Films with (100) faces that contain oxygen: electron affinity and band gap

The table below lists electron affinity and band gap for 12 films with (100) faces that contain oxygen, calculated with PBE in GPAW.

```
crystal         crystal structure    film  electron affinity (eV)  band gap (eV)
TiGeO4(100)                  Cmmm  13.0 Å                    5.97          1.628
TiWO5(100)                 Pmn2_1   9.5 Å                    5.39          1.174
Sr2HfSnO6(100)               I4/m  11.5 Å                    3.33          2.668
SiO2(100)                  rutile   6.3 Å                    4.12          4.590
MgGeO3(100)                  C2/m  11.6 Å                    5.28          1.575
YClO(100)                  P4/nmm   9.8 Å                    1.75          4.210
HfTiO4(100)                  Pmma   7.8 Å                    4.37          2.400
SnCO4(100)                    I-4   9.7 Å                    6.22          2.038
TiO2(100)                    Pbcn   6.9 Å                    5.27          2.531
ZrGeO4(100)                 I-4m2   7.7 Å                    3.98          2.664
AlInO3(100)                  C2/m  19.2 Å                    4.22          2.392
HfGeO4(100)                 I-4m2   7.7 Å                    4.22          2.503
```

In general, the band gap is smaller where the electron affinity is larger. An exception is found in TiO2(100) and AlInO3(100): the electron affinity of TiO2(100) is larger (5.27 eV against 4.22 eV), but its band gap of 2.531 eV is larger than the 2.392 eV of AlInO3(100). A further exception concerns SiO2(100) and Sr2HfSnO6(100). SiO2(100) has the larger electron affinity of the two (4.12 eV against 3.33 eV), yet its band gap is larger than that of Sr2HfSnO6(100) (4.590 eV against 2.668 eV). The largest electron affinity in the table is that of SnCO4(100), at 6.22 eV, and the smallest is that of YClO(100), at 1.75 eV. Averaged over the 4 crystals that contain titanium, the electron affinity is 5.25 eV, against 4.14 eV for the remaining crystals.